The defect formation energy and gap between filled and empty levels shown below for 8 point defects in crystals that contain selenium were calculated with PBEsol, with every run done in VASP 6.6.1.

\begin{tabular}{lrrrr}
\hline
crystal & crystal structure & defect & defect formation energy (eV) & gap between filled and empty levels (eV) \\
\hline
CdHgSeS & R3m & Hg-on-Se antisite, −3\% biaxial strain in the (0001) plane, cell of 28 atoms & 2.358 & 0.000 \\
Cd6TeSe3S2 & Pm & Cd interstitial, cell of 25 atoms & 2.268 & 0.000 \\
Ta2Se5 & Pbam & Ta interstitial, cell of 29 atoms & 1.986 & 0.000 \\
MgZnCd2Te3Se & P1 & H interstitial, cell of 33 atoms & 1.794 & 0.000 \\
HgPb3Te3Se & Amm2 & Pb-on-Se antisite, cell of 32 atoms & 1.516 & 0.000 \\
Zn3Te2Se & I-4m2 & Te-on-Se antisite, cell of 30 atoms & 0.466 & 1.134 \\
Zn4TeSe2S & P-42m & Se-on-S antisite, cell of 32 atoms & 0.190 & 1.028 \\
Pb4Se3S & Pmmm & S-on-Se antisite (site 1 of 2), cell of 32 atoms & -0.014 & 0.134 \\
\hline
\end{tabular}

Crystals with a higher defect formation energy tend to have a smaller gap between filled and empty levels, though not without exceptions. The trend has exceptions. The Te-on-Se antisite in Zn3Te2Se has a higher defect formation energy than the S-on-Se antisite in Pb4Se3S (0.466 eV against -0.014 eV), yet its gap between filled and empty levels, 1.134 eV, is larger than that of the S-on-Se antisite in Pb4Se3S, 0.134 eV. The highest defect formation energy in the table, 2.358 eV, is found for the Hg-on-Se antisite in CdHgSeS. At the other end, the S-on-Se antisite in Pb4Se3S has the lowest defect formation energy, -0.014 eV. Among the crystals that contain cadmium, 3 in number, the mean defect formation energy is 2.140 eV, against 0.829 eV among the others. Here the defects carry no charge, and the energies refer to atoms taken from or given to the pure elements.